### Calculated shear modulus and effective hole mass of crystals of four elements

In a series of SIESTA calculations with LDA, the shear modulus and effective hole mass were determined for 9 crystals of four elements, and the table summarizes the outcome.

```
crystal     structure  shear modulus (GPa)  hole mass (mₑ)
Zn2SiSnP4         I-4                   49            0.23
Na2Li2TeSe        R3m                   13            0.59
ZnCdHgS3         P3m1                   16            0.20
Ga4TeSeS2        P3m1                   24            0.23
Li2TaNbO6         R-3                  103            1.58
YSc2InN4        I-4m2                  132            0.33
Cd4TeSeS2       I-42m                   16            0.19
Al2CuAsS2       I-4m2                   37            0.44
Mg4AsBr4Cl        P-6                    9            1.77
```

The calculated shear modulus reaches its largest value for YSc2InN4, namely 132 GPa, and its smallest for Mg4AsBr4Cl, namely 9 GPa. In the present set, the effective hole mass varies without any clear dependence on the shear modulus.